Maximum atomic spin moment and maximum gap near the Fermi level of point defects in crystals that contain aluminium

Calculations with PBEsol+D3 in SIESTA gave the maximum atomic spin moment and maximum gap near the Fermi level of 9 point defects in crystals that contain aluminium, which are listed in the table. The crystal structures had been relaxed with PBEsol before these calculations.

<table>
<tr><th>crystal</th><th>crystal structure</th><th>defect</th><th>max. spin moment of an atom (μB)</th><th>max. gap near the Fermi level (eV)</th></tr>
<tr><td>Na2AlGaO4</td><td>Pc</td><td>Ga vacancy, cell of 31 atoms</td><td>0.7</td><td>2.92</td></tr>
<tr><td>AlGa4InN6</td><td>Cm</td><td>N interstitial, cell of 37 atoms</td><td>0.5</td><td>0.26</td></tr>
<tr><td>Al3GaO6</td><td>R3</td><td>Ga vacancy, cell of 39 atoms</td><td>0.4</td><td>4.49</td></tr>
<tr><td>AlGaO3</td><td>R32</td><td>Al vacancy, cell of 39 atoms</td><td>0.4</td><td>3.73</td></tr>
<tr><td>InAlN2</td><td>Cm</td><td>Si-doped, +1% biaxial strain in the (10-10) plane, cell of 32 atoms</td><td>0.3</td><td>0.51</td></tr>
<tr><td>Al2O3</td><td>C2/m</td><td>Ge-doped, cell of 60 atoms</td><td>0.3</td><td>2.93</td></tr>
<tr><td>AlN</td><td>wurtzite</td><td>N vacancy, −0.5% biaxial strain in the (0001) plane, cell of 35 atoms</td><td>0.2</td><td>2.72</td></tr>
<tr><td>Al2GaN3</td><td>Cm</td><td>Pb-doped, cell of 36 atoms</td><td>0.2</td><td>1.82</td></tr>
<tr><td>Al2Ga3InN6</td><td>P3m1</td><td>N vacancy (site 4 of 6), cell of 35 atoms</td><td>0.2</td><td>1.11</td></tr>
</table>

Across these crystals, the maximum atomic spin moment and the maximum gap near the Fermi level varied without any clear relation to each other.